Computed maximum atomic spin moment, outward shift of the neighbours, density of states near the Fermi level and maximum shift of a host atom for point defects in crystals that contain nickel

The table below lists the maximum atomic spin moment, outward shift of the neighbours, density of states near the Fermi level and maximum shift of a host atom of 8 point defects in crystals that contain nickel, calculated with r2SCAN in the unnamed code.

```
crystal    crystal structure                                                 defect  max. spin moment of an atom (μB)  mean outward shift of neighbours (Å)  DOS within 0.4 eV of the Fermi level (states/eV per atom)  max. shift of a host atom (Å)
In2Ni9Sb              P4/mmm      In-on-Ni antisite (site 4 of 4), cell of 48 atoms                               0.3                                 0.082                                                        0.7                          0.204
CoNi9Pd2              P4/mmm             Ni vacancy (site 2 of 4), cell of 47 atoms                               2.1                                -0.020                                                        1.1                          0.084
Ni8Ge                 I4/mmm  Ni vacancy (next to 1 Ge and 11 Ni), cell of 26 atoms                               0.7                                -0.024                                                        1.1                          0.056
FeCo2Ni                 P3m1                           Ni vacancy, cell of 35 atoms                               2.8                                -0.021                                                        0.8                          0.048
Th2Ni17             P6_3/mmc            Th vacancy (18-fold site), cell of 37 atoms                               0.7                                -0.016                                                        1.1                          0.037
Mn3Co2Ni7               P2/m             Ni vacancy (site 4 of 5), cell of 23 atoms                               3.6                                -0.013                                                        0.7                          0.097
Fe2NiPt                 Cmmm                           Ni vacancy, cell of 31 atoms                               3.2                                 0.015                                                        0.6                          0.096
LiNiP2O7                  C2              O vacancy (site 2 of 4), cell of 32 atoms                               1.7                                 1.134                                                        0.2                          1.188
```

The largest outward shift of the neighbours belongs to the O vacancy in LiNiP2O7 (1.134 Å), the smallest to the Ni vacancy in Ni8Ge (-0.024 Å). Crystals with a higher density of states near the Fermi level generally have a smaller outward shift of the neighbours. The tendency does not hold for the Th vacancy in Th2Ni17 and the Ni vacancy in FeCo2Ni: the Th vacancy in Th2Ni17 has the higher density of states near the Fermi level of the two, 1.1 states/eV per atom against 0.8 states/eV per atom, but its outward shift of the neighbours, -0.016 Å, is larger than that of the Ni vacancy in FeCo2Ni, -0.021 Å.